### Calculated density, formation energy and volume per atom of crystals that contain cadmium

For 10 crystals that contain cadmium, the density, formation energy and volume per atom were calculated with PBEsol using VASP 6.6.1. The results are collected in the following table. The column for mean atomic mass is computed from the formula of each crystal and is independent of the method used.

| crystal | structure | density (g/cm³) | mean atomic mass (u) | formation energy (eV/atom) | volume per atom (Å³) |
|---|---|---|---|---|---|
| CdPbTe2 | Imma | 7.911 | 144 | −0.299 | 30.16 |
| CdPbTe2 | Fd-3m | 7.933 | 144 | −0.313 | 30.08 |
| BaNa2CdSb2 | Pmc2_1 | 4.898 | 90 | −0.617 | 30.47 |
| SrCdAsBr | Pmm2 | 4.960 | 89 | −0.916 | 29.70 |
| Zn5CdTe3Se3 | P3m1 | 5.620 | 88 | −0.475 | 26.08 |
| Cd4P2Se | P-6m2 | 5.184 | 84 | −0.080 | 27.03 |
| Cd2SeS | Cc | 5.265 | 84 | −0.584 | 26.48 |
| MgCdPb2N4 | I-4 | 7.894 | 76 | 0.289 | 15.96 |
| Cd2AsP3 | C2 | 4.853 | 65 | −0.077 | 22.39 |
| CdNiO2 | R-3m | 7.795 | 51 | −0.788 | 10.82 |

Of the crystals in the table, MgCdPb2N4 has the highest formation energy at 0.289 eV/atom, and SrCdAsBr the lowest at −0.916 eV/atom. No clear relation between the formation energy and the volume per atom can be seen in this table. Averaged over the 3 crystals that contain lead, the formation energy is −0.108 eV/atom. For the others, the average is −0.505 eV/atom. These results do not demonstrate that all of the crystals can be made, and some exist only as hypothetical structures.